### Results for crystals that contain mercury: transverse speed of sound, longitudinal speed of sound and Young's modulus

Listed below are the transverse speed of sound, longitudinal speed of sound and Young's modulus of 6 crystals that contain mercury. The numbers come from calculations with PBE+D3(BJ) as the method and SIESTA 5.4.2 as the code.

| crystal | transverse speed of sound (km/s) | longitudinal speed of sound (km/s) | Young's modulus (GPa) |
|---|---|---|---|
| ZnHgTeSe (P3m1) | 1.42 | 3.247 | 38 |
| HgCdTe2 (P-4m2) | 1.34 | 3.108 | 34 |
| ZnCdHgSe3 (P3m1) | 1.49 | 3.390 | 38 |
| Zn3Hg3Te2Se3S (P31m) | 1.56 | 3.408 | 44 |
| ZnIn4HgS8 (F-43m) | 1.90 | 4.335 | 52 |
| ZnCdHgS3 (P3m1) | 1.81 | 3.958 | 49 |

As a rule, where the Young's modulus is higher, the transverse speed of sound is higher too. A mean Young's modulus of 48 GPa is found for the 3 crystals that contain sulfur, compared with 37 GPa for all others. The highest Young's modulus in this set belongs to ZnIn4HgS8 (52 GPa) and the lowest to HgCdTe2 (34 GPa).